**Crystals that contain titanium: mean nearest-neighbour distance, bulk modulus, longitudinal speed of sound and Young's modulus**

Below are mean nearest-neighbour distance, bulk modulus, longitudinal speed of sound and Young's modulus of 10 crystals that contain titanium. All values were calculated in the unnamed plane-wave code with r2SCAN.

| crystal | mean nearest-neighbour distance (Å) | bulk modulus (GPa) | longitudinal speed of sound (km/s) | Young's modulus (GPa) |
|---|---|---|---|---|
| Mg4TiSiO8 (F-43m) | 1.831 | 175.31 | 9.274 | 252 |
| TiTaW2 (P4mm) | 2.746 | 212.37 | 4.508 | 187 |
| BaSrZrTiO6 (I-4) | 2.143 | 169.42 | 7.256 | 248 |
| TiWN (Pmn2_1) | 2.067 | 285.69 | 6.539 | 381 |
| TiTa3Al2C2 (P3m1) | 2.328 | 193.74 | 6.136 | 323 |
| TiMo3 (Cmmm) | 2.708 | 225.00 | 6.319 | 254 |
| SrCaTi2O6 (Fm-3m) | 2.101 | 191.96 | 8.803 | 297 |
| TiAl2O5 (Cmcm) | 1.849 | 202.77 | 9.596 | 268 |
| Ti2TaW (Heusler) | 2.781 | 175.33 | 4.328 | 87 |
| Ti2Co3PtIr2 (C2/m) | 2.618 | 267.52 | 5.939 | 398 |

Where the mean nearest-neighbour distance is larger, the longitudinal speed of sound is mostly lower. BaSrZrTiO6 is an exception: its mean nearest-neighbour distance is larger than that of TiWN (2.143 Å against 2.067 Å), yet its longitudinal speed of sound is higher (7.256 km/s against 6.539 km/s). Although TiWN and SrCaTi2O6 have almost equal mean nearest-neighbour distance (2.067 Å, 2.101 Å), the longitudinal speed of sound is 6.539 km/s for TiWN and 8.803 km/s for SrCaTi2O6. The mean nearest-neighbour distance is largest for Ti2TaW (2.781 Å) and smallest for Mg4TiSiO8 (1.831 Å).